### Calculated band gaps of crystals of three elements

Listed are 12 crystals of three elements together with their band gaps. The numbers come from calculations with HSE06@PBE, run in GPAW 26.7.0. Structures were relaxed with PBEsol first, and the properties were then calculated on those fixed structures with a different method. Unlike the other columns, the mean atomic mass comes from the formula alone and needs no calculation.

```
crystal	mean atomic mass (u)	band gap (eV)
GaAlN2 (C2)	31.2	3.427
KAsF4 (Pmn2_1)	31.7	6.390
CdSO4 (Pmn2_1)	34.7	5.223
MgSnN2 (Pna2_1)	42.8	2.208
SrZrO3 (Amm2)	45.4	5.394
LuNbO4 (I4_1/amd)	55.3	6.061
Ga3In2P5 (C2)	59.4	2.093
ZnCd3S4 (Pm)	66.4	2.191
CsAlSe2 (Fd-3m)	79.5	1.482
KSnSb (P6_3mc)	93.2	0.698
Ba2PI (R-3m)	108.1	1.892
CdPbSe2 (Pmn2_1)	119.4	1.103
```

At 6.390 eV, KAsF4 tops the table in band gap, while KSnSb sits at the bottom with 0.698 eV. There is a general tendency for a higher mean atomic mass to go with a smaller band gap. Do not expect it to hold for every pair.

A case that breaks the pattern is LuNbO4. Its mean atomic mass of 55.3 u is higher than the 31.2 u of GaAlN2, and yet its band gap, at 6.061 eV, is larger than the 3.427 eV of GaAlN2. For the 3 entries that contain oxygen, the band gap averages 5.559 eV. For all other entries the average is 2.387 eV.